# Table of density and volume per atom for crystals that contain ruthenium

The workflow computed density and volume per atom for 10 crystals that contain ruthenium. It used PBEsol+D3(BJ) as the method and GPAW as the program. The results are collected in the following table. The mean atomic mass is fixed by the composition. The calculations play no part in it.

```
crystal	structure	mean atomic mass (u)	density (g/cm³)	volume per atom (Å³)
RuB2	Pmmn	40.9	7.83	8.7
RuSi	CsCl type	64.6	8.88	12.1
AlRu	CsCl type	64.0	8.26	12.9
NbRu3	Cu3Au type	99.0	11.85	13.9
NbRu	Cmmm	97.0	10.83	14.9
NbRu	P4/mmm	97.0	10.75	15.0
NbRu	CsCl type	97.0	10.74	15.0
TaRu	CsCl type	141.0	15.50	15.1
TaRu	P4/mmm	141.0	15.50	15.1
Ta3Ru	Fm-3m	161.0	16.86	15.9
```

Crystals with a larger volume per atom mostly have a higher mean atomic mass as well. The tendency does not hold for every pair. For NbRu (P4/mmm), the volume per atom is larger than for NbRu3 (15.0 Å³ and 13.9 Å³), but the mean atomic mass is lower (97.0 u and 99.0 u).

The largest volume per atom in the table is that of Ta3Ru, 15.9 Å³. The smallest is that of RuB2, 8.7 Å³. Of the crystals in the table, 3 contain tantalum. Their mean volume per atom is 15.4 Å³. For the rest the mean is 13.2 Å³.